For 16 crystals that contain silicon, the table reports formation energy and volume per atom as obtained from calculations with MACE-MPA-0. These calculations were carried out in MACE.

```
crystal       structure  formation energy (eV/atom)  volume per atom (Å³)
SiGeO4             Ima2                     -2.3466                20.971
Si7Ge                Cm                      0.0034                20.898
Si7Sn                R3                      0.1857                19.902
SnSiO4             P2_1                     -2.2054                18.750
ZrHfPdPtSi2      Pmc2_1                     -1.0665                16.431
SiGe6O8          P6_3mc                     -1.6335                16.098
Ti2SiGe3             Pc                     -0.4434                15.543
Hf2TiNbSi8         Pmm2                     -0.5353                15.359
Li3Si        Cu3Au type                     -0.0954                15.115
La2Si2O7           C2/m                     -3.3619                14.964
HfBeSi         P6_3/mmc                     -0.6550                13.895
CoNi2RuSi8         P4mm                     -0.3949                13.720
NdMn6Si6         P6/mmm                     -0.4120                13.550
CoSi2          fluorite                     -0.4883                12.966
SiGeC2O8             P1                     -1.6323                12.938
NiSi               Pnma                     -0.5110                12.076
```

The volume per atom ranges from 12.076 Å³ for NiSi to 20.971 Å³ for SiGeO4. No systematic trend links the volume per atom to the formation energy in this set.